The values in this table are mean nearest-neighbour distance and density for 11 crystals that contain antimony, calculated in VASP at the SCAN level.

| crystal | structure | mean nearest-neighbour distance (Å) | density (g/cm³) |
|---|---|---|---|
| Ag6SbAsO8 | P23 | 2.01 | 6.806 |
| Ni2SbAs | P-6m2 | 2.46 | 8.506 |
| CoSb3 | Im-3 | 2.50 | 7.726 |
| Al2SbAs | Pmn2_1 | 2.51 | 4.015 |
| Al3BiSbP | P3m1 | 2.53 | 4.534 |
| Al3BSb4 | P-4m2 | 2.56 | 4.544 |
| SiGe5Sb8 | Pm | 2.65 | 5.289 |
| Zn2PbSbP | P4mm | 2.66 | 6.623 |
| In2SbAs | P3m1 | 2.69 | 5.619 |
| Mg3Sb2 | Pn-3m | 2.86 | 3.640 |
| GaTlSb2 | P4/mmm | 3.23 | 8.122 |

I could not see any consistent connection between the densities and the mean nearest-neighbour distances in this set. Of all the entries, GaTlSb2 comes out with the largest mean nearest-neighbour distance (3.23 Å) and Ag6SbAsO8 with the smallest (2.01 Å).